Calculated outward shift of the neighbours and maximum shift of a host atom of carbon vacancies in crystals that contain carbon

The table below lists the outward shift of the neighbours and maximum shift of a host atom of 14 carbon vacancies in crystals that contain carbon, all calculated with PBE in the unnamed code.

| crystal | crystal structure | defect | mean outward shift of neighbours (Å) | max. shift of a host atom (Å) |
|---|---|---|---|---|
| HfWCN | P3m1 | C vacancy, cell of 35 atoms | 0.03 | 0.0 |
| Ta2NbCN2 | Pm | C vacancy, cell of 35 atoms | 0.02 | 0.1 |
| Ti3CN2 | P-3m1 | C vacancy, cell of 23 atoms | 0.08 | 0.1 |
| ZrHf3C4 | Pmmm | C vacancy (site 1 of 3), cell of 31 atoms | 0.08 | 0.1 |
| HfTa2Nb2C5 | R3m | C vacancy (next to 3 Nb and 3 Ta), cell of 29 atoms | 0.12 | 0.1 |
| HfTiCN | R3m | C vacancy, cell of 63 atoms | 0.12 | 0.2 |
| LaB5C | P4mm | C vacancy, cell of 55 atoms | 0.00 | 0.2 |
| Si4SnC5 | R3m | C vacancy (site 5 of 5), cell of 29 atoms | −0.03 | 0.2 |
| ScAl3C3 | P6_3/mmc | C vacancy (3-fold site), cell of 55 atoms | 0.10 | 0.2 |
| VSi3C4 | P3m1 | C vacancy (site 2 of 4), cell of 31 atoms | −0.09 | 0.3 |
| V3Al3C4O4 | Pm | C vacancy (site 2 of 4), cell of 27 atoms | 0.09 | 0.4 |
| Si3Ge3Sn2C2 | P1 | C vacancy (next to 1 Si), cell of 29 atoms | −0.16 | 0.5 |
| MnCO3 | R-3c | C vacancy, cell of 39 atoms | 0.45 | 0.5 |
| Ta2CN | P3m1 | C vacancy, cell of 35 atoms | −0.22 | 0.5 |

The maximum shift of a host atom and the outward shift of the neighbours show no obvious connection across these crystals. Of the crystals listed, the C vacancy in MnCO3 has the largest outward shift of the neighbours (0.45 Å) and the C vacancy in Ta2CN the smallest (−0.22 Å).